## Table of band gap, mean nearest-neighbour distance and formation energy for crystals of space group Imm2

This page collects calculated band gap, mean nearest-neighbour distance and formation energy for 10 crystals of space group Imm2. The calculations used r2SCAN+rVV10 in the unnamed plane-wave code. The mean atomic mass follows directly from each formula.

```
crystal       band gap (eV)  mean nearest-neighbour distance (Å)  mean atomic mass (u)  formation energy (eV/atom)
BaTi2PbO6              2.57                                2.023                  53.6                       -3.05
HfNb3O8                0.00                                2.004                  48.8                       -3.04
MgZnAl2Ga2O8           4.31                                1.929                  29.4                       -2.68
Si3GeSn4O16            2.71                                1.848                  37.0                       -2.21
ZrHfTiN3               0.00                                2.199                  59.9                       -1.98
Nb3MoS8                0.00                                2.447                  52.6                       -1.22
NbMo3S8                0.00                                2.413                  53.1                       -1.11
AlB3N4                 3.03                                1.496                  14.4                       -0.98
Zn5TeSe3S              1.60                                2.438                  72.3                       -0.78
Al5CoPd3               0.00                                2.496                  57.0                       -0.59
```

On the whole, the mean atomic mass is higher in crystals whose mean nearest-neighbour distance is larger. An example against the trend: Nb3MoS8 has a mean nearest-neighbour distance of 2.447 Å, ZrHfTiN3 one of 2.199 Å. The mean atomic mass of Nb3MoS8 is 52.6 u, which is lower than 59.9 u for ZrHfTiN3. The mean nearest-neighbour distance ranges from 1.496 Å for AlB3N4 to 2.496 Å for Al5CoPd3.